## Calculated gap between filled and empty levels and distance to the site's neighbours for point defects in crystals that contain lithium

Calculations with PBE in VASP 6.6.1 supplied the gap between filled and empty levels and distance to the site's neighbours shown for the 8 point defects in crystals that contain lithium in this table.

```
crystal	crystal structure	defect	gap between filled and empty levels (eV)	mean distance to neighbours (Å)
Li2Al3AgO6	C2/m	Ga-doped, cell of 36 atoms	2.26	2.02
Li2PdO2	Immm	10% N	0.45	2.06
LiInTl2F6	Fm-3m	Sn-doped, cell of 40 atoms	0.37	2.18
Li3PO4	Pmn2_1	Si-doped, cell of 32 atoms	0.02	1.64
Li2HfMoO6	R3	Nb-doped, cell of 40 atoms	0.00	2.00
NaLiC2	Imm2	Ca-doped, cell of 32 atoms	0.00	2.54
BaSrLiReO6	F-43m	Mo-doped, cell of 40 atoms	0.00	1.93
Li2HfWO6	R3	Pt-doped, cell of 40 atoms	0.00	2.18
```

The distance to the site's neighbours and the gap between filled and empty levels show no clear relation in this table. With a distance to the site's neighbours of 2.02 Å for Ga-doped Li2Al3AgO6 and 2.00 Å for Nb-doped Li2HfMoO6, the two are close in this respect, whereas the gap between filled and empty levels is 2.26 eV for Ga-doped Li2Al3AgO6 and 0.00 eV for Nb-doped Li2HfMoO6.